**Computed minimum optical phonon frequency, volume per atom, maximum zone-centre phonon frequency without LO shift and bulk modulus: crystals that contain nitrogen**

The table lists minimum optical phonon frequency, volume per atom, maximum zone-centre phonon frequency without LO shift and bulk modulus for 12 crystals that contain nitrogen, calculated with PBEsol in the unnamed code.

```
crystal     structure  min. optical phonon at Γ (cm⁻¹)  volume per atom (Å³)  max. phonon at Γ, no LO shift (cm⁻¹)  bulk modulus (GPa)
Ga2In2As3N         Pm                             42.0                21.757                                   484                  71
Sc6AsN5          P31m                            133.7                15.443                                   618                 118
Al2Ga4P3N3         Pm                             59.8                15.196                                   674                 114
Nb4CN          P2_1/m                            115.8                13.629                                   644                 243
In5BN6           P31m                             96.9                13.345                                   802                 158
Ta3VN2           P3m1                             65.4                12.529                                   597                 276
ZrMoN2         P4/mmm                           -117.8                10.809                                   520                 306
Zr2Mo3N5        P-6m2                             85.5                10.692                                   593                 313
ZrTiN2         P4/mmm                            226.0                10.690                                   582                 277
TaN         NiAs type                            121.8                10.436                                   674                 364
TaMo2C2N        P-3m1                             94.7                10.368                                   695                 343
W3MoN4          P-6m2                             69.0                10.025                                   586                 395
```

Values of volume per atom run from 10.025 Å³ (W3MoN4) up to 21.757 Å³ (Ga2In2As3N). A higher bulk modulus mostly goes with a smaller volume per atom. Compared with Al2Ga4P3N3, Sc6AsN5 has a higher bulk modulus (118 GPa, 114 GPa) and still a larger volume per atom (15.443 Å³, 15.196 Å³). Crystals that contain molybdenum (4 in all) average 10.473 Å³ in volume per atom, against 14.128 Å³ for the remaining ones. Frequencies listed as negative are imaginary. Their presence means the structure is not stable in this form. Whether every one of these crystals can be made is not shown by such calculations. Some exist only on paper.